# Mean nearest-neighbour distance, band gap and ionisation energy across films with (11-20) faces

PBEsol calculations in GPAW gave the mean nearest-neighbour distance, band gap and ionisation energy listed here for 8 films with (11-20) faces.

| crystal | crystal structure | film | mean nearest-neighbour distance (Å) | band gap (eV) | ionisation energy (eV) |
|---|---|---|---|---|---|
| TiSiC2(11-20) | P3m1 | 6.5 Å | 1.8694 | 0.840 | 4.3 |
| Al2TeC(11-20) | R3m | 9.1 Å | 2.1038 | 0.422 | 4.5 |
| Cs2SnF6(11-20) | P-3m1 | 12.6 Å | 2.1985 | 5.196 | 7.9 |
| CuCl(11-20) | wurtzite | 9.3 Å | 2.2470 | 1.279 | 5.2 |
| ZnS(11-20) | wurtzite | 5.7 Å | 2.2638 | 2.794 | 6.2 |
| Al2AsP(11-20) | R3m | 17.8 Å | 2.3808 | 0.897 | 5.5 |
| AlInSbAs(11-20) | R3m | 8.7 Å | 2.5440 | 0.899 | 5.0 |
| ZnCd2Te3(11-20) | P3m1 | 6.7 Å | 2.6769 | 1.577 | 5.3 |

Of all entries, Cs2SnF6(11-20) has the highest ionisation energy (7.9 eV) and TiSiC2(11-20) the lowest ionisation energy (4.3 eV). On the whole, the ionisation energy is higher where the band gap is larger. CuCl(11-20) goes against this: its band gap is larger than that of Al2AsP(11-20) (1.279 eV against 0.897 eV), yet its ionisation energy is lower (5.2 eV against 5.5 eV).